Crystals that contain magnesium compared by density and elastic constant C33

Here we collect calculated values of the density and elastic constant C33 for 7 crystals that contain magnesium. Every value comes from PBE+D3(BJ) calculations run in the unnamed plane-wave code.

| crystal | structure | density (g/cm³) | C33 (GPa) |
|---|---|---|---|
| Mg2SiSnO6 | R3 | 4.811 | 259 |
| MgCdPI | P3m1 | 4.009 | 30 |
| MgSiN2 | R3m | 3.096 | 363 |
| Mg2BrCl3 | P3m1 | 2.797 | 22 |
| MgH2O2 | P-3m1 | 2.431 | 75 |
| MgCl2 | CdI2 type | 2.374 | 22 |
| MgCl2 | R-3m | 2.369 | 22 |

The density and the elastic constant C33 tend to rise together: a higher density mostly goes with a higher elastic constant C33. Compare Mg2SiSnO6 with MgSiN2. The density is 4.811 g/cm³ for Mg2SiSnO6 and 3.096 g/cm³ for MgSiN2, so Mg2SiSnO6 has the higher density, but its elastic constant C33 is lower: 259 GPa against 363 GPa. If we separate out the 3 crystals that contain chlorine, their mean density comes to 2.513 g/cm³, compared with 3.587 g/cm³ for the rest. For the density, the extremes are Mg2SiSnO6 (4.811 g/cm³) and MgCl2 (R-3m) (2.369 g/cm³), the former being the highest and the latter the lowest.